**Calculated minimum direct gaps for crystals of two elements**

The table below lists minimum direct gaps for 9 crystals of two elements, calculated with LDA in VASP 6.6.1. Structural relaxation had been carried out earlier with r2SCAN, not with the method of these calculations. Unlike the other columns, the mean atomic mass was not calculated but derived from the formula.

```json
[
  {"crystal": "BeF2", "structure": "P3_121", "mean atomic mass (u)": 16, "minimum direct gap (eV)": 8.39},
  {"crystal": "Al2O3", "structure": "R3m", "mean atomic mass (u)": 20, "minimum direct gap (eV)": 4.21},
  {"crystal": "TiO2", "structure": "C2/m", "mean atomic mass (u)": 27, "minimum direct gap (eV)": 2.85},
  {"crystal": "NbO2", "structure": "I4_1/a", "mean atomic mass (u)": 42, "minimum direct gap (eV)": 0.45},
  {"crystal": "GaN", "structure": "R3m", "mean atomic mass (u)": 42, "minimum direct gap (eV)": 1.84},
  {"crystal": "SiGe", "structure": "wurtzite", "mean atomic mass (u)": 50, "minimum direct gap (eV)": 0.38},
  {"crystal": "In2S3", "structure": "C2/m", "mean atomic mass (u)": 65, "minimum direct gap (eV)": 0.25},
  {"crystal": "FeAs2", "structure": "Pnnm", "mean atomic mass (u)": 69, "minimum direct gap (eV)": 0.42},
  {"crystal": "Ga7Te10", "structure": "R32", "mean atomic mass (u)": 104, "minimum direct gap (eV)": 0.84}
]
```

In general, the minimum direct gap is smaller where the mean atomic mass is higher. Compared with SiGe, Ga7Te10 has a higher mean atomic mass, 104 u against 50 u. Its minimum direct gap, however, is larger: 0.84 eV against 0.38 eV.